For 9 point defects in crystals that contain selenium, the table gives the distance to the site's neighbours, change in volume per atom and density of states near the Fermi level as calculated with LDA in CP2K.

| crystal | crystal structure | defect | mean distance to neighbours (Å) | change in volume (%) | DOS within 0.4 eV of the Fermi level (states/eV per atom) |
|---|---|---|---|---|---|
| ZrSe3 | P2_1/m | 12.5% La | 2.989 | 3.63 | 0.29 |
| SnSb2Te2Se2 | R-3m | Bi-doped, cell of 28 atoms | 2.943 | 0.76 | 0.44 |
| Sn2TeSeS2 | P3m1 | Sb-doped, −2% biaxial strain in the (0001) plane, cell of 24 atoms | 2.941 | 2.04 | 0.28 |
| Mo4Te5Se3 | Pm | 25% In | 2.927 | 4.02 | 0.48 |
| GeSb2Te2Se2 | R-3m | As-doped, cell of 28 atoms | 2.868 | -0.25 | 0.33 |
| TiSnSe4 | P2/m | Bi-doped, cell of 24 atoms | 2.837 | 1.35 | 0.34 |
| GaIn2SeS3 | P3m1 | Sb-doped, cell of 28 atoms | 2.746 | 1.04 | 0.39 |
| MoSnSe4 | P-6m2 | In-doped, cell of 24 atoms | 2.680 | -0.41 | 0.27 |
| TiMoSe4 | P-6m2 | 25% As | 2.503 | -1.68 | 0.64 |

Crystals with a larger distance to the site's neighbours mostly have a larger change in volume per atom as well. The tendency does not hold for Bi-doped SnSb2Te2Se2 and Mo4Te5Se3 with 25% In. With 2.943 Å against 2.927 Å, Bi-doped SnSb2Te2Se2 has the larger distance to the site's neighbours, yet its change in volume per atom (0.76 %) is smaller than that of Mo4Te5Se3 with 25% In (4.02 %). The table places ZrSe3 with 12.5% La at one end of the distance to the site's neighbours range, with 2.989 Å, and TiMoSe4 with 25% As at the other, with 2.503 Å.